The table lists the minimum direct gap and Poisson's ratio of 9 crystals with the zinc-blende structure, as calculated with rev-vdW-DF2 in CP2K.

| crystal | minimum direct gap (eV) | Poisson's ratio |
|---|---|---|
| GaN | 1.42 | 0.256 |
| AlAs | 1.89 | 0.251 |
| ZnTe | 0.94 | 0.300 |
| BN | 8.77 | 0.118 |
| BAs | 3.31 | 0.138 |
| BP | 3.48 | 0.125 |
| AlSb | 1.31 | 0.254 |
| SiSn | 0.45 | 0.223 |
| BSb | 2.65 | 0.161 |

ZnTe shows the highest Poisson's ratio of the table and BN the lowest. Where the Poisson's ratio is higher, the minimum direct gap is usually smaller.

One exception is given by GaN and SiSn, with values of Poisson's ratio of 0.256 and 0.223 and values of minimum direct gap of 1.42 eV and 0.45 eV. Here the crystal with the higher Poisson's ratio, GaN, has the larger minimum direct gap. Among the listed crystals, 4 contain boron. Their mean Poisson's ratio is 0.136, compared with 0.257 for the rest. The Poisson's ratio increases steadily down the group in the series BN 0.118, BP 0.125, BAs 0.138, BSb 0.161, in which only one element is varied.